Calculated shear modulus and mean nearest-neighbour distance of crystals of space group Pmc2_1

Below are 8 crystals of space group Pmc2_1 with their shear modulus and mean nearest-neighbour distance, as calculated using SevenNet with SevenNet-0.

| crystal | shear modulus (GPa) | mean nearest-neighbour distance (Å) |
|---|---|---|
| MnFeB2 | 88.40 | 1.962 |
| NiPdSiGe | 31.95 | 2.384 |
| Ga2FeCo | 29.79 | 2.491 |
| ZrHfSi2 | 59.31 | 2.598 |
| WGeO5 | 24.75 | 1.799 |
| TiRu2MoSi2 | 31.31 | 2.467 |
| VCo2NiSi2 | 51.91 | 2.303 |
| Ni4Si3Ge | 36.79 | 2.309 |

Across these crystals, shear modulus shows no clear dependence on mean nearest-neighbour distance. The largest mean nearest-neighbour distance in the table belongs to ZrHfSi2 (2.598 Å), the smallest to WGeO5 (1.799 Å).